Crystals of space group P-3m1: volume per atom and density from calculation

We calculated the volume per atom and density of 12 crystals of space group P-3m1 using r2SCAN as implemented in VASP 6.6.1. The table below collects the values. The column of mean atomic masses derived from the formulas, not from the calculations.

```
crystal,volume per atom (Å³),mean atomic mass (u),density (g/cm³)
Ca2PF,22.547,33,2.396
TiNbAlC,14.220,45,5.248
Ba2MnCoO6,13.384,48,6.011
CdCu2SnO4,14.526,53,6.033
Zr6C5N,12.938,52,6.646
Zr5NbN6,11.829,53,7.406
Cd3SeO2,16.148,75,7.682
HfNbAlN3,10.287,57,9.158
Hf2NbO6,10.520,61,9.574
InAu,23.590,156,10.973
Hf3Nb2MoN6,11.047,75,11.290
TaW2,16.521,183,18.381
```

The volume per atom ranged from 10.287 Å³ for HfNbAlN3 to 23.590 Å³ for InAu. In this table, the volume per atom and the density showed no clear relation to each other. Density equals the mean atomic mass divided by the volume per atom. With the mass in u and the volume in Å³, multiplying by 1.6605 gave the density in g/cm³. The 3 crystals that contain hafnium had a mean volume per atom of 10.618 Å³, the rest one of 16.189 Å³.